# Films with (010) faces: surface energy, mean nearest-neighbour distance and minimum direct gap

This table lists the surface energy, mean nearest-neighbour distance and minimum direct gap of 7 films with (010) faces. The values were calculated with PBE+D3 in SIESTA.

| crystal | crystal structure | film | surface energy (J/m²) | mean nearest-neighbour distance (Å) | minimum direct gap (eV) |
|---|---|---|---|---|---|
| SnSiO4(010) | Cmmm | 6.4 Å | 1.200 | 1.875 | 1.3 |
| LaSbO4(010) | Pbcn | 12.9 Å | 1.188 | 2.073 | 2.3 |
| CaHgF4(010) | Cmmm | 11.1 Å | 0.602 | 2.249 | 2.2 |
| Cd4SeS3(010) | Cm | 10.6 Å | 0.528 | 2.534 | 1.8 |
| Mg2Zn3Te5(010) | R3m | 6.6 Å | 0.444 | 2.689 | 2.3 |
| BaSnS2(010) | P2_1/c | 6.0 Å | 0.360 | 2.731 | 2.0 |
| ZnHg2Te3(010) | Imm2 | 20.6 Å | 0.350 | 2.721 | 0.6 |

I could not find a clear trend between the surface energy and the minimum direct gap in this table. Compare SnSiO4(010) and LaSbO4(010). Their surface energy is almost the same, 1.200 J/m² and 1.188 J/m². Their minimum direct gap is not, with 1.3 eV for SnSiO4(010) and 2.3 eV for LaSbO4(010).